Density, volume per atom and band gap in a set of crystals that contain hafnium

Using SIESTA with BLYP, we calculated the density, volume per atom and band gap for 6 crystals that contain hafnium. The table shows what came out.

```
crystal           structure  density (g/cm³)  volume per atom (Å³)  band gap (eV)
HfSiS                P4/nmm              7.5                 17.71            0.0
ZrHfV4H8                I-4              6.6                  8.62            0.0
HfTiPb2O6            P4/mmm              8.8                 13.97            1.7
HfPbO3     cubic perovskite              9.7                 14.85            2.3
Hf3SiO8                Cmmm              8.1                 11.86            2.6
HfO2                 P2_1/c              9.6                 12.14            4.0
```

The highest density belongs to HfPbO3 (9.7 g/cm³). The lowest density belongs to ZrHfV4H8 (6.6 g/cm³). On the whole, the density goes up with the band gap: where the band gap is larger, the density tends to be higher too. Hf3SiO8 and HfTiPb2O6 go against this. Although Hf3SiO8 has the larger band gap of the two, 2.6 eV against 1.7 eV, its density is lower, 8.1 g/cm³ against 8.8 g/cm³. Band gaps calculated with BLYP are usually smaller than measured ones. BLYP usually gives volumes slightly larger than measured ones, and so densities that are slightly too low.